**Minimum direct gaps of crystals that contain oxygen**

For this exercise we take 15 crystals that contain oxygen and tabulate their minimum direct gaps, values that were calculated with LDA using Quantum ESPRESSO. The crystal structures used here had been relaxed beforehand with another method, PBE. Note that the column for the mean atomic mass comes from the formula alone and not from the calculations.

| crystal | structure | mean atomic mass (u) | minimum direct gap (eV) |
|---|---|---|---|
| Bi2SeO2 | I4/mmm | 106 | 1.212 |
| Ba3SrI4O2 | Cm | 104 | 3.087 |
| Ta2O5 | Pmmn | 63 | 2.849 |
| LaGaO3 | R-3c | 51 | 3.375 |
| Rb6ScAlO6 | Cm | 49 | 2.300 |
| ScIn3O6 | P-3m1 | 49 | 1.125 |
| Zr3HfO8 | P-4m2 | 48 | 3.849 |
| HfSiO4 | P-4m2 | 45 | 2.335 |
| ZrO2 | fluorite | 41 | 3.637 |
| ZrO2 | P2_1/c | 41 | 3.577 |
| Li2TaNbO6 | Cm | 38 | 3.221 |
| ZrSiO4 | I-4m2 | 31 | 3.395 |
| MgZnO2 | P3m1 | 30 | 1.667 |
| Ti2O3 | R-3m | 29 | 0.445 |
| Mg4NbAlO8 | I-4 | 25 | 3.413 |

No clear connection between the minimum direct gap and the mean atomic mass can be read from these values. Averaging the minimum direct gap over the 4 crystals that contain zirconium gives 3.615 eV, compared with 2.275 eV for the rest. The minimum direct gap is largest for Zr3HfO8, at 3.849 eV, and smallest for Ti2O3, at 0.445 eV.